The Young's modulus, longitudinal speed of sound and density given here for 6 crystals of space group P2/m were obtained by calculation, with MACE-MPA-0 as the method and MACE as the code.

```
crystal,Young's modulus (GPa),longitudinal speed of sound (km/s),density (g/cm³)
YSc2AlN4,311.15,8.80,4.67
TiNbV2O8,167.93,7.48,4.61
Ti2FeMo,172.00,6.21,6.96
Hf2TiTaN4,302.04,5.97,12.18
Ta2VMn,212.13,5.07,12.66
CoCu5,147.26,4.92,8.81
```

- Across the table, crystals with a higher density mostly have a lower longitudinal speed of sound, although the link is not strict.
- The comparison between YSc2AlN4 and TiNbV2O8 departs from this pattern, since YSc2AlN4 has the higher density, 4.67 g/cm³ against 4.61 g/cm³, while its longitudinal speed of sound is higher, 8.80 km/s against 7.48 km/s.
- Among all entries, Ta2VMn shows the highest density and TiNbV2O8 the lowest density, with values of 12.66 g/cm³ and 4.61 g/cm³ respectively.